**Table of lattice parameter c and volume per atom for crystals of the NiAs type**

Calculated values of lattice parameter c and volume per atom are tabulated for 13 crystals of the NiAs type. The method is PBEsol and the unnamed program.

<table>
<tr><th>crystal</th><th>c (Å)</th><th>volume per atom (Å³)</th></tr>
<tr><td>ZrTe</td><td>7.86</td><td>23.2</td></tr>
<tr><td>InAs</td><td>6.77</td><td>22.9</td></tr>
<tr><td>ScS</td><td>6.37</td><td>17.4</td></tr>
<tr><td>CdS</td><td>6.37</td><td>20.0</td></tr>
<tr><td>ZnS</td><td>5.82</td><td>16.0</td></tr>
<tr><td>CuS</td><td>5.20</td><td>14.2</td></tr>
<tr><td>CdAu</td><td>5.42</td><td>21.6</td></tr>
<tr><td>VS</td><td>6.06</td><td>12.8</td></tr>
<tr><td>FeS</td><td>5.01</td><td>11.7</td></tr>
<tr><td>MoAs</td><td>6.71</td><td>15.8</td></tr>
<tr><td>ScTe</td><td>6.94</td><td>24.6</td></tr>
<tr><td>PdSn</td><td>5.49</td><td>19.7</td></tr>
<tr><td>ScSe</td><td>6.63</td><td>19.9</td></tr>
</table>

Crystals with a larger volume per atom mostly have a larger lattice parameter c as well. Compare CdAu with MoAs: the volume per atom is 21.6 Å³ and 15.8 Å³ respectively, so CdAu has the larger volume per atom, yet its lattice parameter c is smaller (5.42 Å against 6.71 Å). Of all the entries, ZrTe has the largest lattice parameter c, at 7.86 Å. The smallest is that of FeS, at 5.01 Å. For the 6 crystals that contain sulfur, the mean lattice parameter c is 5.80 Å. The remaining crystals give 6.55 Å.